Crystals of the Cu3Au type, with lattice parameter a and density

Listed: lattice parameter a and density of 19 crystals of the Cu3Au type, computed with LDA in VASP. Mean atomic masses are taken from the formulas, not from the calculations.

| crystal | a (Å) | mean atomic mass (u) | density (g/cm³) |
|---|---|---|---|
| Na3Sc | 4.87 | 28.48 | 1.64 |
| SrBe3 | 4.15 | 28.66 | 2.67 |
| SrMg3 | 4.81 | 40.13 | 2.39 |
| SrCa3 | 5.45 | 51.96 | 2.13 |
| YbAl3 | 4.14 | 63.50 | 5.92 |
| Ti3Sn | 4.07 | 65.58 | 6.47 |
| Ga3Se | 4.26 | 72.03 | 6.17 |
| Cu3Pt | 3.63 | 96.43 | 13.37 |
| BaSr3 | 5.87 | 100.05 | 3.28 |
| RbAg3 | 4.41 | 102.27 | 7.93 |
| TaRh3 | 3.82 | 122.42 | 14.54 |
| Rh3Ir | 3.77 | 125.24 | 15.50 |
| Ag3Au | 4.01 | 130.15 | 13.41 |
| Lu3Cd | 4.58 | 159.33 | 11.05 |
| GaPt3 | 3.87 | 163.74 | 18.79 |
| ZrOs3 | 3.93 | 165.48 | 18.17 |
| YPt3 | 4.04 | 168.54 | 17.03 |
| Pt3Sn | 3.98 | 175.99 | 18.54 |
| Hf3Au | 4.24 | 183.11 | 16.01 |

BaSr3 has the largest lattice parameter a in the table, at 5.87 Å. Cu3Pt has the smallest, at 3.63 Å. Where the density is higher, the lattice parameter a is usually smaller. Against this trend, the lattice parameter a of YPt3 (4.04 Å) is larger than that of Cu3Pt (3.63 Å), even though the density of YPt3 (17.03 g/cm³) is higher than that of Cu3Pt (13.37 g/cm³). A further exception is found for Lu3Cd and SrBe3: Lu3Cd has the higher density (11.05 g/cm³ against 2.67 g/cm³), yet its lattice parameter a is larger than that of SrBe3 (4.58 Å against 4.15 Å). The mean lattice parameter a is 5.07 Å for the 4 crystals that contain strontium and 4.11 Å for all others. Down one group of the periodic table, with all else fixed, the lattice parameter a increases steadily: SrBe3 4.15 Å, SrMg3 4.81 Å, SrCa3 5.45 Å.